# Sheets that contain sulfur: interlayer binding energy, mean nearest-neighbour distance and layer spacing

I calculated the interlayer binding energy, mean nearest-neighbour distance and layer spacing for 13 sheets that contain sulfur with MACE-MPA-0+D3(BJ), using MACE, and list the results below.

```
crystal,form,binding energy of the two layers (J/m²),mean nearest-neighbour distance (Å),layer spacing (Å)
InS,"turned 180°, S over S",0.19,2.5334,8.8336
SiSnCS,"parallel, Sn over S",0.20,2.0002,8.3632
Ga2SeS,"parallel, S over a hollow",0.31,2.4096,8.0450
GaInSeS,"turned 180°, Se over a hollow",0.33,2.5244,7.9473
WS2,"turned 180°, S over S",0.33,2.4086,6.6434
GaInS2,"turned 180°, S over In",0.34,2.4518,8.0523
BiSbTe2S,"parallel, Te over Sb",0.39,2.9701,10.0653
ZrS2,"turned 180°, S over a deeper S",0.39,2.5635,5.8609
SnS2,"turned 180°, S over Sn",0.39,2.5781,5.6409
MoTeS,"turned 180°, S over Mo",0.51,2.5230,6.6115
WSeS,"turned 180°, S over W",0.52,2.4533,6.5272
MoS2,"turned 180°, S over a hollow",0.57,2.4122,6.1460
WTeS,"turned 180°, S over a hollow",0.74,2.5266,6.4291
```

As a rule, a larger layer spacing goes with a lower interlayer binding energy here, with some exceptions. BiSbTe2S goes against this. Its layer spacing is larger than that of Ga2SeS (10.0653 Å against 8.0450 Å), yet its interlayer binding energy is higher (0.39 J/m² against 0.31 J/m²). Of all entries, WTeS shows the highest interlayer binding energy (0.74 J/m²) and InS the lowest (0.19 J/m²). The 3 crystals that contain tellurium have a mean interlayer binding energy of 0.55 J/m², against 0.36 J/m² for the others.